# Maximum zone-centre phonon frequency without LO shift, Young's modulus, longitudinal speed of sound and formation energy of crystals that contain germanium

This table contains 16 crystals that contain germanium together with their maximum zone-centre phonon frequency without LO shift, Young's modulus, longitudinal speed of sound and formation energy, each calculated with PBE as implemented in the unnamed plane-wave code.

| crystal | max. phonon at Γ, no LO shift (cm⁻¹) | Young's modulus (GPa) | longitudinal speed of sound (km/s) | formation energy (eV/atom) |
|---|---|---|---|---|
| MgGeO3 (R-3) | 665.07 | 232.90 | 7.8 | -2.10 |
| Ge3N4 (P6_3/m) | 867.12 | 205.61 | 7.4 | 0.00 |
| Hf3Ge3N8 (R-3m) | 757.39 | 280.83 | 6.3 | -0.60 |
| TiGeO3 (cubic perovskite) | 539.79 | 215.36 | 7.8 | -1.98 |
| ZrGeO4 (Cmmm) | 756.55 | 262.58 | 7.8 | -2.41 |
| K2Au2GeSe4 (Fddd) | 268.66 | 17.47 | 2.1 | -0.64 |
| NbGeO4 (Cmmm) | 701.92 | 297.36 | 7.9 | -2.06 |
| SiGe (zinc blende) | 397.79 | 134.02 | 6.2 | 0.02 |
| Ge4Se3S (Pm-3m) | 115.76 | 108.63 | 4.8 | -0.20 |
| ZnCdGeO4 (Pmma) | 727.36 | 145.44 | 5.9 | -1.34 |
| K2Li2GeSe4 (Fddd) | 392.56 | 25.62 | 3.4 | -0.99 |
| Ge3Pb (P-4m2) | 224.51 | 63.02 | 3.5 | 0.18 |
| Si5GeC4 (I-4) | 751.24 | 327.08 | 10.0 | 0.03 |
| BaSr2MgGe2O8 (P-3m1) | 793.55 | 128.70 | 5.6 | -2.45 |
| HfSi4GeN8 (Pm) | 1043.16 | 165.72 | 7.6 | -0.86 |
| Ge4SeS7 (R3m) | 338.52 | 75.66 | 4.7 | -0.17 |

Crystals with a higher longitudinal speed of sound tend to have a higher Young's modulus, although not without exception. One deviation concerns TiGeO3 and Hf3Ge3N8: with 7.8 km/s against 6.3 km/s, TiGeO3 has the higher longitudinal speed of sound, yet its Young's modulus, 215.36 GPa, is lower than the 280.83 GPa of Hf3Ge3N8.